This table contains calculated defect formation energy and maximum shift of a host atom for 15 point defects in crystals that contain selenium. Method: rev-vdW-DF2. Code: VASP.

```
crystal    crystal structure                                                                       defect  defect formation energy (eV)  max. shift of a host atom (Å)
WMo3Se8                 Pmm2                            Mo-on-Se antisite (site 4 of 4), cell of 24 atoms                           4.9                          0.069
Mo2SeS3                 P3m1                             Mo-on-S antisite (site 3 of 3), cell of 24 atoms                           5.3                          0.095
VMoTe3Se                P3m1                            Mo-on-Te antisite (site 3 of 3), cell of 24 atoms                           4.2                          0.179
Hf4TeSe7                P3m1                                   Hf vacancy (site 4 of 4), cell of 35 atoms                           6.9                          0.209
Mo4Se7S                 P3m1                            Se-on-Mo antisite (site 4 of 4), cell of 36 atoms                           5.1                          0.220
Mo2Te3Se                P3m1                  Se-on-Mo antisite (next to 3 Se and 3 Te), cell of 24 atoms                           4.0                          0.252
GeBiSbSe4                  –                                   Se-on-Ge antisite, sheet, cell of 28 atoms                           1.0                          0.283
SnBiSbSe4                R3m                  Sn-on-Se antisite (next to 3 Bi and 3 Sb), cell of 28 atoms                           1.7                          0.304
Mo4Te6SeS               P3m1                             S-on-Mo antisite (site 4 of 4), cell of 36 atoms                           4.1                          0.312
W2TeSe2S                P3m1                          W vacancy (next to 3 Se and 3 Te), cell of 23 atoms                           3.0                          0.351
Ti2SeSO                P-6m2                                   Ti vacancy (3-fold site), cell of 29 atoms                           2.6                          0.418
W2TeSe3                 P3m1                   Te-on-W antisite (next to 3 Se and 3 Te), cell of 24 atoms                           3.8                          0.528
PtSnSe2S2               P3m1                                   S vacancy (next to 3 Sn), cell of 23 atoms                           1.5                          0.603
WSe2                P6_3/mmc  Li interstitial, −4.5% biaxial strain in the (0001) plane, cell of 25 atoms                           0.1                          0.937
MoSeS                  P-3m1                                             S interstitial, cell of 37 atoms                           1.2                          1.540
```

The maximum shift of a host atom ranges from 0.069 Å for the Mo-on-Se antisite in WMo3Se8 to 1.540 Å for the S interstitial in MoSeS. A higher defect formation energy mostly goes with a smaller maximum shift of a host atom in these crystals. A deviation: the Te-on-W antisite in W2TeSe3 has defect formation energy 3.8 eV and maximum shift of a host atom 0.528 Å, while the Se-on-Ge antisite in GeBiSbSe4 has defect formation energy 1.0 eV and maximum shift of a host atom 0.283 Å. Although the defect formation energy of the Te-on-W antisite in W2TeSe3 is higher, its maximum shift of a host atom is larger. Energies are for neutral defects. Atoms removed or added are exchanged with the pure elements.